This section collects the formation energy and net spin moment per atom of 13 crystals that contain carbon. Every value was obtained from PBE calculations carried out in VASP.

\begin{tabular}{lrrr}
\hline
crystal & structure & formation energy (eV/atom) & net moment per atom (μB) \\
\hline
NbMn3Ag2C & Fd-3m & 0.591 & 1.18 \\
Ni6Sn4C & P6\_3/mmc & -0.127 & 0.00 \\
Cr2CN & P4/mmm & -0.131 & 0.85 \\
Ta2CoC2 & P4/mnc & 0.019 & 0.00 \\
Ti2Ni21C6 & Fm-3m & -0.009 & 0.00 \\
LaNi12C6 & R-3m & 0.113 & 0.00 \\
Sc3Fe5C2 & P4/mbm & -0.128 & 0.22 \\
LiNi3C & Pm-3m & -0.089 & 0.12 \\
In3Fe4C2 & P4/mmm & 0.542 & 0.73 \\
Lu3Mn2C6 & P6\_3/m & -0.286 & 0.18 \\
YNiB2C2 & I4/mmm & -0.109 & 0.00 \\
Nb4Fe2C & Fd-3m & -0.232 & 0.48 \\
YTiFe11C & Imm2 & -0.096 & 1.53 \\
\hline
\end{tabular}

Comparing the formation energy with the net spin moment per atom across the table reveals no clear trend. Of the crystals listed, NbMn3Ag2C has the highest formation energy (0.591 eV/atom), while the lowest formation energy belongs to Lu3Mn2C6 (-0.286 eV/atom).